### Calculated band gaps for crystals that contain oxygen

The following table gives the band gaps for 12 crystals that contain oxygen. The values are results of HSE06 calculations run in VASP. The crystal structures had been relaxed with PBEsol beforehand. Unlike the other columns, the mean atomic mass is derived from the formula alone and not from the calculations.

```
crystal	structure	band gap (eV)	mean atomic mass (u)
RbKTa2O6	C2/m	5.1	58.25
WSiO4	F-43m	0.0	45.99
BaSrTiSnO6	Pmmm	4.2	48.75
Sr2NbRuO6	P4/mmm	0.0	46.52
ZrHfO4	I4_1md	5.5	55.62
WMoO5	Amm2	0.0	51.40
K2Zn2O3	P2_1/c	3.1	36.71
SrHfTiSnO6	Pmm2	2.7	52.87
BaSrHfPbO6	P4_2/mmc	3.2	70.66
BaBiBrO2	I4mm	2.8	91.64
LaAlO3	I4/mcm	5.0	42.78
HfTiGe2O6	Amm2	3.6	46.76
```

No clear relation between mean atomic mass and band gap can be seen in this table. With a mean atomic mass of 45.99 u, WSiO4 is nearly matched by HfTiGe2O6 (46.76 u) in this respect, yet the band gap differs markedly, being 0.0 eV for WSiO4 and 3.6 eV for HfTiGe2O6.